Band gap and volume per atom, crystals that contain scandium

Listed below are 8 crystals that contain scandium. Their band gap and volume per atom were calculated in GPAW with r2SCAN.

| crystal | structure | band gap (eV) | volume per atom (Å³) |
|---|---|---|---|
| Sc2AsP | P4/mmm | 0.0 | 19.7 |
| Sc3TlC | Pm-3m | 0.0 | 18.7 |
| ScAl2 | cubic Laves | 0.0 | 18.0 |
| ScGaN2 | P3m1 | 2.6 | 13.0 |
| ScInBN3 | P-3m1 | 0.0 | 12.7 |
| Li2ScRhO4 | P-3m1 | 1.4 | 12.3 |
| ScInO3 | R3c | 3.5 | 12.2 |
| ScAlGa2O6 | R3 | 4.4 | 10.0 |

Crystals with a larger band gap mostly have a smaller volume per atom. An exception is ScGaN2: its band gap is larger than that of ScInBN3 (2.6 eV against 0.0 eV), yet its volume per atom is larger (13.0 Å³ against 12.7 Å³). Crystals that contain oxygen (3 of them) average 3.1 eV in band gap, against 0.5 eV for the others.